Point defects in crystals that contain arsenic: change in volume per atom and distance to the site's neighbours

The table holds 7 point defects in crystals that contain arsenic. It lists their change in volume per atom and distance to the site's neighbours. GPAW was used to compute these with MS2.

```
crystal,crystal structure,defect,change in volume (%),mean distance to neighbours (Å)
AlAs,wurtzite,25% Ge,1.49,2.46
Ga3InAs4,P-43m,25% Si,-0.72,2.47
In2SbAs,P3m1,25% Zn,-7.00,2.56
InAs,zinc blende,25% Pb,5.47,2.77
PtAs2,Pa-3,12.5% S,0.04,2.48
Cd2AsCl,P3m1,"25% Cu, −1.2% biaxial strain in the (0001) plane",-1.29,2.57
Ga3Sb2As,Imm2,"Si-doped, cell of 30 atoms",0.25,2.52
```

Knowing the change in volume per atom does not help to predict the distance to the site's neighbours for these crystals. Of all crystals here, InAs with 25% Pb has the largest change in volume per atom. Its value is 5.47 %. The smallest change in volume per atom is that of In2SbAs with 25% Zn, at -7.00 %.